## Crystals that contain gallium: computed density of states near the Fermi level, longitudinal speed of sound and transverse speed of sound

The table summarizes the density of states near the Fermi level, longitudinal speed of sound and transverse speed of sound computed for 6 crystals that contain gallium, using the PBEsol method as implemented in VASP.

```
crystal                    DOS within 0.2 eV of the Fermi level (states/eV per atom)  longitudinal speed of sound (km/s)  transverse speed of sound (km/s)
Y6ZnGaC2 (Fm-3m)                                                                 1.2                                5.32                               3.1
GaPt7 (Fm-3m)                                                                    1.1                                4.28                               1.9
ScGaO3 (cubic perovskite)                                                        1.0                                7.97                               4.3
Mg3GaC (Pm-3m)                                                                   0.3                                6.52                               3.9
Ga3Pt2 (P-3m1)                                                                   0.2                                4.17                               1.9
AlGa3P2N2 (P3m1)                                                                 0.1                                6.62                               3.7
```

Within this table, the density of states near the Fermi level shows no systematic dependence on the longitudinal speed of sound. Among the crystals listed, Y6ZnGaC2 exhibits the highest density of states near the Fermi level, at 1.2 states/eV per atom, while AlGa3P2N2 exhibits the lowest, at 0.1 states/eV per atom.